We report the lattice parameter c, density and mean nearest-neighbour distance of 10 crystals of space group P-62m that contain germanium. All values were computed with PBEsol in CP2K 2026.2.

```
crystal,c (Å),density (g/cm³),mean nearest-neighbour distance (Å)
Ti3Ta3SiGe2,3.5642,10.0,2.583
Ti3Mo3SiGe2,3.2579,7.3,2.557
CaAgGe,4.4227,5.7,2.844
Ti3Ni3SiGe2,3.6565,6.8,2.440
Ti3W3SiGe2,3.2576,10.5,2.560
CaCdGe,4.4763,5.4,2.889
Zr3Ti3SiGe2,3.7303,6.1,2.674
CaAuGe,4.4023,8.3,2.795
CaInGe,4.5863,5.1,2.921
HfRhGe,3.9160,12.1,2.605
```

CaInGe has the largest mean nearest-neighbour distance in the table, at 2.921 Å. Ti3Ni3SiGe2 has the smallest, at 2.440 Å. In most cases, the crystals with a larger mean nearest-neighbour distance also have a larger lattice parameter c. Compare Ti3W3SiGe2 with Ti3Ni3SiGe2. The mean nearest-neighbour distance is larger for Ti3W3SiGe2 (2.560 Å against 2.440 Å). The lattice parameter c is smaller for Ti3W3SiGe2 (3.2576 Å against 3.6565 Å).